Computed volume per atom and density for crystals of space group Cmm2

Using MACE with MACE-MPA-0, I obtained the volume per atom and density of 15 crystals of space group Cmm2, listed in the table below. The mean atomic mass in the table is not a result of the calculations but follows directly from the chemical formula.

| crystal | volume per atom (Å³) | mean atomic mass (u) | density (g/cm³) |
|---|---|---|---|
| WMo | 15.85 | 140 | 14.652 |
| MnW | 13.94 | 119 | 14.224 |
| NbW | 17.06 | 138 | 13.465 |
| NaYAg5Ir5 | 19.26 | 134 | 11.585 |
| AlW | 15.46 | 105 | 11.323 |
| HfCo5NiGe6 | 13.37 | 74 | 9.246 |
| ZrHf2Pb3O9 | 14.78 | 81 | 9.091 |
| HfTi2TaO8 | 11.61 | 49 | 6.952 |
| Hf2TiVO8 | 11.67 | 49 | 6.921 |
| ZrCo5NiSi6 | 12.06 | 47 | 6.493 |
| Mg2TaSb3O12 | 11.65 | 44 | 6.231 |
| Zn2CdHgTe2Se2 | 30.04 | 107 | 5.922 |
| BaZrAg2Te4 | 35.96 | 119 | 5.510 |
| Si2GeSnO8 | 9.52 | 31 | 5.458 |
| ZrHfTi2S8 | 21.30 | 52 | 4.041 |

The density ranges from 4.041 g/cm³ for ZrHfTi2S8 to 14.652 g/cm³ for WMo. The mean atomic mass and the density mostly rise together in this table: a higher mean atomic mass usually goes with a higher density. For BaZrAg2Te4 and HfTi2TaO8, the trend is reversed: BaZrAg2Te4 has the higher mean atomic mass of the two (119 u and 49 u), but the density of BaZrAg2Te4 (5.510 g/cm³) is lower than that of HfTi2TaO8 (6.952 g/cm³). Even with heavier atoms, BaZrAg2Te4 is less dense than HfTi2TaO8. The reason is the volume per atom, which is 35.96 Å³ for BaZrAg2Te4 and 11.61 Å³ for HfTi2TaO8. For AlW and Zn2CdHgTe2Se2 I obtain nearly equal mean atomic masses (105 u and 107 u) but distinctly different densities, namely 11.323 g/cm³ and 5.922 g/cm³. The mean density is 13.416 g/cm³ among the 4 crystals that contain tungsten and 7.041 g/cm³ among the others.